Calculations with r2SCAN+D3(BJ) in VASP provide the band gap, mean nearest-neighbour distance and density of the 14 crystals that contain chlorine gathered in the table below. The mean atomic mass in the table is not a result of the calculations but follows directly from the chemical formula.

```
crystal      structure  band gap (eV)  mean atomic mass (u)  mean nearest-neighbour distance (Å)  density (g/cm³)
CsNaICl         P4/mmm          4.032                 79.56                                 3.26            3.034
Bi4S4I3Cl           Pm          1.976                115.03                                 2.77            6.388
Na2La2NCl5      I4/mmm          0.152                 51.51                                 2.74            3.151
TaBiP2Cl2        P-6m2          0.000                 87.13                                 2.73            6.869
ZnCd2Cl6         P-3m1          4.305                 55.88                                 2.58            3.970
NbAlAs2Cl2        P2/m          0.000                 56.77                                 2.52            4.549
ZrPtAs2Cl2        P2/m          0.000                 84.51                                 2.48            6.434
MgCl2             Pmma          5.212                 31.74                                 2.44            2.359
VI2Cl2            Cmmm          0.455                 75.13                                 2.43            4.326
SnCl4             P2/c          2.924                 52.10                                 2.40            3.257
ZnSCl           P2_1/m          0.000                 44.30                                 2.39            3.925
AlCl3             C2/m          5.872                 33.33                                 2.32            2.524
Be4IBr6Cl           Pm          5.451                 56.49                                 2.17            3.458
Mg3Cu2Cl2O4     I4/mmm          0.000                 30.45                                 2.13            3.975
```

A tendency can be seen between the two properties, in that a larger band gap usually comes with a lower density. A departure from this tendency is seen for Bi4S4I3Cl and ZnSCl. Of the two, Bi4S4I3Cl has the larger band gap, 1.976 eV compared with 0.000 eV, whereas its density, 6.388 g/cm³, is higher than the 3.925 g/cm³ of ZnSCl. Another departure occurs between ZnCd2Cl6 and Na2La2NCl5. Here ZnCd2Cl6 combines the larger band gap, 4.305 eV as against 0.152 eV, with a density of 3.970 g/cm³ that is higher than that of Na2La2NCl5 (3.151 g/cm³). The highest density in the table belongs to TaBiP2Cl2 and the lowest to MgCl2, the two values being 6.869 g/cm³ and 2.359 g/cm³.